**Crystals of three elements compared by Fermi velocity and density of states near the Fermi level**

For 14 crystals of three elements, the Fermi velocity and density of states near the Fermi level were calculated with LDA using GPAW, and the results are collected below. Unlike the other columns, the mean atomic mass is not computed but simply read off from the formula.

```
crystal                mean Fermi velocity (×10⁵ m/s)  mean atomic mass (u)  DOS within 0.2 eV of the Fermi level (states/eV per atom)
Si2GeC (R3m)                                    8.398                  35.2                                                      0.233
Li2CuAs (Heusler)                               5.949                  38.1                                                      0.297
VMoC2 (P-3m1)                                   3.154                  42.7                                                      0.711
ZrNbC2 (P4/mmm)                                 6.744                  52.0                                                      0.306
WBC (P-6m2)                                     5.125                  68.9                                                      0.519
Co2ReSi (Heusler)                               1.943                  83.0                                                      1.676
MgHfAs2 (R-3m)                                  6.447                  88.2                                                      0.196
RuMoGe (P-6m2)                                  5.350                  89.9                                                      0.359
Ge2PbC (P3m1)                                   7.097                  91.1                                                      0.469
CoGeTe2 (C2/m)                                  5.664                  96.7                                                      0.674
WMoB (P3m1)                                     5.781                  96.9                                                      0.401
SrHfPt2 (Amm2)                                  4.596                 164.1                                                      0.514
InIrBi (half-Heusler)                           6.976                 172.0                                                      0.449
LaHfPt2 (Amm2)                                  4.384                 176.9                                                      0.623
```

The density of states near the Fermi level ranges from 0.196 states/eV per atom for MgHfAs2 up to 1.676 states/eV per atom for Co2ReSi. A higher Fermi velocity tends to come with a lower density of states near the Fermi level in this table. Ge2PbC does not fit this tendency. Its Fermi velocity is higher than that of Li2CuAs (7.097 ×10⁵ m/s against 5.949 ×10⁵ m/s), yet its density of states near the Fermi level is higher (0.469 states/eV per atom against 0.297 states/eV per atom).